Crystals of three elements: band gaps

This table collects 15 crystals of three elements together with their band gaps. The values come from calculations with PBEsol+D3, run in SIESTA. Keep in mind that the structures were first relaxed with PBEsol, and only then were the values calculated with another method. The mean atomic mass in the table is not a result of the calculations. It follows directly from the chemical formula.

| crystal | structure | band gap (eV) | mean atomic mass (u) |
|---|---|---|---|
| AlInO3 | R3c | 2.437 | 38 |
| BaCaO4 | P2_1/c | 2.701 | 40 |
| ZnGeN2 | Pna2_1 | 1.966 | 42 |
| Ca3AsN | Pnma | 0.862 | 42 |
| Al5As3P2 | R3m | 1.222 | 42 |
| InAlN2 | Pm | 1.653 | 42 |
| SiSnC2 | R3m | 0.823 | 43 |
| LaAlO3 | cubic perovskite | 3.424 | 43 |
| CdSe2O5 | C2/c | 2.905 | 44 |
| GaInN2 | P3m1 | 0.320 | 53 |
| GaAlAs2 | P-4m2 | 1.147 | 62 |
| Ga5As3P2 | R3m | 0.988 | 64 |
| InAgS2 | I-42d | 0.455 | 72 |
| Ga5InAs6 | R3 | 0.270 | 76 |
| In5As3P2 | R3m | 0.000 | 86 |

As a general tendency, the band gap is smaller where the mean atomic mass is higher. Here is one case that does not fit: the mean atomic mass is 44 u for CdSe2O5 and 42 u for Ca3AsN, while the band gap is 2.905 eV for CdSe2O5 and 0.862 eV for Ca3AsN, so CdSe2O5 has the larger band gap of the two. Likewise, LaAlO3 has a higher mean atomic mass than AlInO3 (43 u and 38 u), and still its band gap (3.424 eV) is larger than that of AlInO3 (2.437 eV). For Al5As3P2 1.222 eV, Ga5As3P2 0.988 eV, In5As3P2 0.000 eV, where one element moves down its group and the rest stays the same, the band gap drops from each crystal to the next.